We calculated the electron affinity, band gap, surface energy and ionisation energy of 8 films with (11-20) faces that contain selenium. The method was HSE06, and the program was the unnamed code.

| crystal | crystal structure | film | electron affinity (eV) | band gap (eV) | surface energy (J/m²) | ionisation energy (eV) |
|---|---|---|---|---|---|---|
| Zn4CdTeSe4(11-20) | R3m | 6.1 Å | 3.47 | 2.63 | 0.28 | 6.096 |
| ZnAl4As4Se(11-20) | R3m | 8.0 Å | 3.93 | 1.96 | 0.71 | 5.891 |
| ZnSe(11-20) | R3m | 10.0 Å | 3.47 | 2.89 | 0.34 | 6.362 |
| ZnInAsSe(11-20) | R3m | 12.5 Å | 3.93 | 1.74 | 0.41 | 5.669 |
| Zn2BeTeSe2(11-20) | P3m1 | 6.0 Å | 3.49 | 2.71 | 0.40 | 6.194 |
| ScInSe2(11-20) | R3m | 9.6 Å | 3.57 | 1.42 | 0.47 | 4.985 |
| Mg2Zn3TeSe4(11-20) | R3m | 6.2 Å | 3.25 | 3.05 | 0.35 | 6.301 |
| Pb5Te3Se2(11-20) | R-3m | 6.7 Å | 4.14 | 0.55 | 0.43 | 4.691 |

The table shows a trend. When the electron affinity is larger, the surface energy is mostly higher too. Compare Zn4CdTeSe4(11-20) and Mg2Zn3TeSe4(11-20): electron affinity 3.47 eV and 3.25 eV, surface energy 0.28 J/m² and 0.35 J/m². Here the crystal with the larger electron affinity has the lower surface energy, against the trend. The surface energy averages 0.36 J/m² over the 4 crystals that contain tellurium. Over the other crystals it averages 0.48 J/m². ZnAl4As4Se(11-20) has the highest surface energy in the table, 0.71 J/m². Zn4CdTeSe4(11-20) has the lowest, 0.28 J/m².